# Computed maximum atomic spin moment and Fermi velocity for crystals that contain cobalt

The table we put together listed the maximum atomic spin moment and Fermi velocity of 8 crystals that contain cobalt, all calculated with LAK in VASP 6.6.1. We did not relax the structures in these runs. That had been done beforehand with PBEsol.

| crystal | max. spin moment of an atom (μB) | mean Fermi velocity (×10⁵ m/s) |
|---|---|---|
| FeCoO2 (P4/mmm) | 3.843 | 2.1 |
| FeCo (R-3m) | 2.848 | 3.8 |
| Co3Pd (Cmmm) | 2.088 | 4.0 |
| MnFeCo (I4mm) | 3.171 | 4.0 |
| Co3Ir (R-3m) | 2.050 | 4.5 |
| CoPt (CsCl type) | 2.245 | 5.0 |
| CoCuAg (P3m1) | 2.047 | 5.3 |
| CoAg (NiAs type) | 2.024 | 6.1 |

Of all the crystals, FeCoO2 had the largest maximum atomic spin moment, 3.843 μB, and CoAg had the smallest maximum atomic spin moment, 2.024 μB. When we lined up Fermi velocity against maximum atomic spin moment, the crystals with a higher Fermi velocity mostly had a smaller maximum atomic spin moment, though not in every case. One exception was MnFeCo against FeCo. MnFeCo had the higher Fermi velocity (4.0 ×10⁵ m/s against 3.8 ×10⁵ m/s), yet its maximum atomic spin moment was larger, 3.171 μB against 2.848 μB. Averaged over the 3 crystals that contain iron, the maximum atomic spin moment came to 3.287 μB, and over the rest to 2.091 μB.